For 6 crystals of space group Ima2 that contain lead, the density of states near the Fermi level, mean nearest-neighbour distance and lattice parameter c were calculated with PBEsol using VASP. The results are tabulated below.

\begin{tabular}{lrrr}
\hline
crystal & DOS within 0.2 eV of the Fermi level (states/eV per atom) & mean nearest-neighbour distance (Å) & c (Å) \\
\hline
FeSnPb & 0.7 & 2.75 & 6.6182 \\
InFePb & 0.9 & 2.75 & 6.6817 \\
FeGePb & 0.6 & 2.63 & 6.3067 \\
ZrFePb & 0.8 & 2.62 & 6.3999 \\
FeSiPb & 0.5 & 2.55 & 6.1190 \\
GePbB2C & 0.2 & 1.90 & 5.5906 \\
\hline
\end{tabular}

InFePb had the largest lattice parameter c, at 6.6817 Å, and GePbB2C the smallest, at 5.5906 Å. The density of states near the Fermi level mostly rose with the lattice parameter c across the table. FeSnPb (lattice parameter c 6.6182 Å, density of states near the Fermi level 0.7 states/eV per atom) and ZrFePb (lattice parameter c 6.3999 Å, density of states near the Fermi level 0.8 states/eV per atom) did not fit: the crystal with the larger lattice parameter c had the lower density of states near the Fermi level. Down one group of the periodic table, the lattice parameter c rose steadily: FeSiPb 6.1190 Å, FeGePb 6.3067 Å, FeSnPb 6.6182 Å.